## Computed mean nearest-neighbour distance and band gap of sheets that contain lead

Calculations with PBE in GPAW gave the mean nearest-neighbour distance and band gap for 11 sheets that contain lead, which are tabulated below.

| crystal | mean nearest-neighbour distance (Å) | band gap (eV) |
|---|---|---|
| GeSn2PbSe4 | 2.6963 | 1.1 |
| Ge2Pb2TeSe2S | 2.6475 | 1.1 |
| PbSnS2 | 2.7494 | 1.2 |
| PbTeS | 2.9112 | 0.0 |
| Zn2GePbO4 | 2.0634 | 1.8 |
| GePbSe2S2 | 2.5573 | 0.0 |
| Ge3PbTeSe2S | 2.5900 | 1.1 |
| ZnPbO2 | 2.1087 | 1.7 |
| PbCl2 | 2.9385 | 3.0 |
| CdPbO2 | 2.2502 | 1.5 |
| Pb4TeSe2S | 2.8255 | 1.3 |

The mean nearest-neighbour distance ranged from 2.0634 Å for Zn2GePbO4 to 2.9385 Å for PbCl2. Within this set of crystals, the mean nearest-neighbour distance showed no clear dependence on the band gap.